### Films with (10-10) faces: calculated mean nearest-neighbour distance and surface energy

The table lists the mean nearest-neighbour distance and surface energy of 6 films with (10-10) faces, which we calculate with MEAM in LAMMPS.

| crystal | crystal structure | film | mean nearest-neighbour distance (Å) | surface energy (J/m²) |
|---|---|---|---|---|
| Pd(10-10) | hcp | 4.7 Å | 2.647 | 1.2 |
| Ni2Pd(10-10) | CdI2 type | 9.1 Å | 2.482 | 1.6 |
| CoCu(10-10) | NiAs type | 8.6 Å | 2.467 | 1.6 |
| NiCu(10-10) | R-3m | 5.0 Å | 2.464 | 1.6 |
| Al3CoNi2(10-10) | P-3m1 | 14.0 Å | 2.409 | 1.6 |
| AlN(10-10) | wurtzite | 16.1 Å | 1.885 | 1.6 |

Pd(10-10) has the largest mean nearest-neighbour distance in the table, 2.647 Å, and AlN(10-10) has the smallest mean nearest-neighbour distance, 1.885 Å. In most cases, a higher surface energy goes with a smaller mean nearest-neighbour distance.